## Table of minimum direct gaps for crystals of three elements

Below are 8 crystals of three elements. Their minimum direct gaps come from calculations with r2SCAN in VASP 6.6.1. Before these calculations, the structures had been relaxed with a different method, PBE. The mean atomic mass is fixed by the formula. The calculations do not change it.

```
crystal   structure  mean atomic mass (u)  minimum direct gap (eV)
CaMg7Si4      P-43m                    27                     0.66
YSc4N5         Immm                    34                     0.91
NbBiO5           Cc                    55                     0.97
Sc3GaN4       P-6m2                    33                     1.59
AlBiO3         C2/m                    57                     1.82
TaNbO5         Imma                    51                     2.40
Zr3GeO8        Immm                    40                     2.59
Hf3GeO8          Cm                    61                     3.89
```

In most cases, a larger minimum direct gap goes with a higher mean atomic mass. There may be exceptions. The trend does not hold for Zr3GeO8 and NbBiO5. Zr3GeO8 has a minimum direct gap of 2.59 eV and NbBiO5 one of 0.97 eV. Still, the mean atomic mass of Zr3GeO8 is lower: 40 u against 55 u.